Lattice parameter c and lattice parameter b for crystals of space group Fmm2 that contain chlorine

Here we collect 6 crystals of space group Fmm2 that contain chlorine. For each one the table gives the lattice parameter c and lattice parameter b, calculated with PET-MAD-S 1.6 using UPET.

| crystal | c (Å) | b (Å) |
|---|---|---|
| Cs2TeI3Cl3 | 11.497 | 11.196 |
| Cd3Br3ClF2 | 11.367 | 10.975 |
| Cd3BrCl3F2 | 10.744 | 11.086 |
| Rb2InAgBr3Cl3 | 10.698 | 10.987 |
| Cs2PtCl3F3 | 9.761 | 10.488 |
| LuYCl3F3 | 9.540 | 10.486 |

The largest lattice parameter b in the table belongs to Cs2TeI3Cl3 (11.196 Å). The smallest lattice parameter b belongs to LuYCl3F3 (10.486 Å). On the whole, a larger lattice parameter c goes with a larger lattice parameter b in this table. Expect some exceptions. The tendency does not hold for Cd3Br3ClF2 and Cd3BrCl3F2. The lattice parameter c of Cd3Br3ClF2 is 11.367 Å and that of Cd3BrCl3F2 is 10.744 Å, but the lattice parameter b of Cd3Br3ClF2 (10.975 Å) is smaller than that of Cd3BrCl3F2 (11.086 Å). The mean lattice parameter b is 11.016 Å for the 3 crystals that contain bromine and 10.723 Å for all others.